**Maximum shift of a host atom and defect formation energy for a set of point defects in crystals that contain oxygen**

This table lists the maximum shift of a host atom and defect formation energy of 12 point defects in crystals that contain oxygen. All values were calculated with MACE-MPA-0 in MACE.

| crystal | crystal structure | defect | max. shift of a host atom (Å) | defect formation energy (eV) |
|---|---|---|---|---|
| BaSrTiO4 | I4mm | Ba vacancy, cell of 34 atoms | 0.146 | 6.6 |
| LaYAl2O6 | R32 | O vacancy (5-fold site), cell of 39 atoms | 0.370 | 6.5 |
| MgAlInO4 | R3m | Al interstitial, cell of 29 atoms | 0.922 | 3.6 |
| MgZnO2 | R3m | Zn vacancy, cell of 27 atoms | 0.253 | 4.6 |
| HfTiO4 | P2_12_12 | Hf vacancy, cell of 23 atoms | 0.289 | 16.1 |
| YScTa2O8 | P2 | Sc interstitial, cell of 25 atoms | 0.250 | 1.9 |
| Si2GeO6 | C2 | Si interstitial, cell of 37 atoms | 1.746 | 1.6 |
| Sr3AlO | Pm-3m | Al vacancy, cell of 39 atoms | 0.093 | 1.0 |
| Mg3ZnO4 | Cmmm | Zn-on-Mg antisite (site 2 of 2), cell of 32 atoms | 0.029 | 2.8 |
| Zn2SnO4 | spinel | Zn-on-Sn antisite, cell of 28 atoms | 0.067 | 2.6 |
| Cd3SiO5 | P4/nmm | O vacancy (1-fold site), cell of 35 atoms | 0.499 | 3.0 |
| MgZn4O5 | R-3m | Mg vacancy, cell of 39 atoms | 0.141 | 5.5 |

The maximum shift of a host atom ranges from 0.029 Å for the Zn-on-Mg antisite in Mg3ZnO4 to 1.746 Å for the Si interstitial in Si2GeO6. The maximum shift of a host atom and the defect formation energy do not follow each other in any clear way here. The defects are neutral. Their energies are given for atoms exchanged with the pure elements.